# Mean nearest-neighbour distance, formation energy and density of crystals of space group Pm

Table entries give the mean nearest-neighbour distance, formation energy and density for 10 crystals of space group Pm. These values come from PBE+D3(BJ) calculations carried out in VASP. The column of mean atomic masses is derived from the formula, not from the calculations.

| crystal | mean nearest-neighbour distance (Å) | formation energy (eV/atom) | mean atomic mass (u) | density (g/cm³) |
|---|---|---|---|---|
| Bi3Sb4AsTe6Se6 | 2.9201 | -0.2267 | 121.42 | 6.947 |
| Hf4Te2Se5S | 2.6740 | -1.0805 | 116.34 | 7.717 |
| Sb4Te5S | 2.9127 | -0.1429 | 115.71 | 6.339 |
| VPtTe2Se2 | 2.5584 | -0.3627 | 109.86 | 8.327 |
| TiPtTe2Se2 | 2.5794 | -0.5886 | 109.35 | 7.985 |
| TaW3Se6S2 | 2.5030 | -0.6930 | 105.87 | 9.010 |
| In4Te2SeS | 2.6721 | -0.3714 | 103.19 | 5.364 |
| VPtSe3S | 2.4210 | -0.5178 | 85.83 | 7.455 |
| Ge4Se7S | 2.5362 | -0.1699 | 72.95 | 5.541 |
| Ti2V2SeS7 | 2.3861 | -1.0687 | 41.75 | 3.910 |

The mean nearest-neighbour distance and the mean atomic mass tend to increase together. In4Te2SeS and VPtTe2Se2 run against this tendency. In4Te2SeS has the larger mean nearest-neighbour distance (2.6721 Å against 2.5584 Å), yet its mean atomic mass is lower (103.19 u against 109.86 u). The mean nearest-neighbour distance ranges from 2.3861 Å for Ti2V2SeS7 to 2.9201 Å for Bi3Sb4AsTe6Se6.